For 9 point defects in crystals that contain tantalum, the distance to the site's neighbours, change in volume per atom and maximum gap near the Fermi level were calculated with PBE, using VASP. The values are collected below.

```json
[
  {"crystal": "LuTaO4", "crystal structure": "P2/c", "defect": "Ti-doped, cell of 24 atoms", "mean distance to neighbours (Å)": 2.0096, "change in volume (%)": -1.11, "max. gap near the Fermi level (eV)": 3.8},
  {"crystal": "Li5TaO5", "crystal structure": "C2/m", "defect": "20% F", "mean distance to neighbours (Å)": 2.1531, "change in volume (%)": 2.77, "max. gap near the Fermi level (eV)": 3.7},
  {"crystal": "LiTaO3", "crystal structure": "R3c", "defect": "Hf-doped, cell of 40 atoms", "mean distance to neighbours (Å)": 2.0764, "change in volume (%)": 1.04, "max. gap near the Fermi level (eV)": 3.6},
  {"crystal": "TaAlO4", "crystal structure": "Pbcn", "defect": "3.12% Cl", "mean distance to neighbours (Å)": 2.3595, "change in volume (%)": 2.10, "max. gap near the Fermi level (eV)": 3.2},
  {"crystal": "TaNbB2O8", "crystal structure": "I-4m2", "defect": "Sn-doped, cell of 48 atoms", "mean distance to neighbours (Å)": 2.1467, "change in volume (%)": 1.03, "max. gap near the Fermi level (eV)": 3.0},
  {"crystal": "YTaO4", "crystal structure": "C2/c", "defect": "12.5% Ti", "mean distance to neighbours (Å)": 2.2792, "change in volume (%)": -1.72, "max. gap near the Fermi level (eV)": 2.8},
  {"crystal": "K2TaNbO6", "crystal structure": "R3m", "defect": "Hf-doped, cell of 40 atoms", "mean distance to neighbours (Å)": 2.0900, "change in volume (%)": 1.11, "max. gap near the Fermi level (eV)": 2.2},
  {"crystal": "Ta3NbO10", "crystal structure": "Cm", "defect": "S-doped, cell of 28 atoms", "mean distance to neighbours (Å)": 2.4308, "change in volume (%)": 3.20, "max. gap near the Fermi level (eV)": 2.2},
  {"crystal": "Ta3VO10", "crystal structure": "Pm", "defect": "5% Cl", "mean distance to neighbours (Å)": 2.5841, "change in volume (%)": 2.80, "max. gap near the Fermi level (eV)": 1.4}
]
```

No crystal here has a change in volume per atom above that of S-doped Ta3NbO10, which is 3.20 %, and none has one below that of YTaO4 with 12.5% Ti, which is −1.72 %. The change in volume per atom and the distance to the site's neighbours tend to go together. A larger change in volume per atom usually comes with a larger distance to the site's neighbours. Compare Hf-doped LiTaO3 and YTaO4 with 12.5% Ti: the change in volume per atom is 1.04 % for Hf-doped LiTaO3 and −1.72 % for YTaO4 with 12.5% Ti, while the distance to the site's neighbours is 2.0764 Å and 2.2792 Å. So here the larger change in volume per atom goes with the smaller distance to the site's neighbours. Li5TaO5 with 20% F and Ta3VO10 with 5% Cl have nearly the same change in volume per atom, 2.77 % and 2.80 %, yet their distances to the site's neighbours clearly differ: 2.1531 Å and 2.5841 Å.